## Data set of density and estimated Vickers hardness for crystals of space group Imm2 that contain arsenic

Each row of the table is one of 10 crystals of space group Imm2 that contain arsenic, and the columns give the density and estimated Vickers hardness. All values come from calculations with SevenNet-l3i5, run in SevenNet.

\begin{tabular}{lrr}
\hline
crystal & density (g/cm³) & estimated Vickers hardness (GPa) \\
\hline
Al5AsP4 & 2.61 & 5.97 \\
Al2Ga3AsP4 & 3.61 & 5.87 \\
Al5Sb2As2P & 3.63 & 4.03 \\
Ga5AsP4 & 4.26 & 5.61 \\
AlB2As3 & 4.68 & 6.60 \\
AlIn2SbAs2 & 4.91 & 3.08 \\
In3As2P & 5.08 & 3.74 \\
Ga4InAs5 & 5.12 & 4.29 \\
Ga2In3As5 & 5.24 & 3.76 \\
In5Sb2As2P & 5.26 & 2.89 \\
\hline
\end{tabular}

Looking at the density and the estimated Vickers hardness side by side, one tends to fall as the other rises. Compare AlB2As3 with Al2Ga3AsP4. Although AlB2As3 has the higher density (4.68 g/cm³, against 3.61 g/cm³ for Al2Ga3AsP4), its estimated Vickers hardness of 6.60 GPa is higher than the 5.87 GPa of Al2Ga3AsP4. Of all crystals in the table, In5Sb2As2P has the highest density (5.26 g/cm³) and Al5AsP4 the lowest (2.61 g/cm³). For the 5 crystals in the table that contain indium, the density averages 5.12 g/cm³, while the remaining crystals average 3.76 g/cm³.